## Computed lattice parameter a and density for crystals with the rock-salt structure

The lattice parameter a and density given here for 7 crystals with the rock-salt structure are results of PBE+SOC calculations run in SIESTA.

```
crystal  a (Å)  density (g/cm³)
PbTe     6.591             7.77
SnTe     6.440             6.13
GeTe     6.073             5.94
CsF      6.059             4.54
RbF      5.721             3.71
NaF      4.715             2.66
KF       5.410             2.44
```

Most crystals with a larger lattice parameter a also show a higher density. The tendency does not hold for KF and NaF. Although KF has a larger lattice parameter a, 5.410 Å against 4.715 Å, its density of 2.44 g/cm³ is lower than the 2.66 g/cm³ of NaF. The highest density in the table belongs to PbTe, at 7.77 g/cm³, and the lowest to KF, at 2.44 g/cm³. In the series NaF 2.66 g/cm³, KF 2.44 g/cm³, RbF 3.71 g/cm³, CsF 4.54 g/cm³, the density does not change in one direction down the group.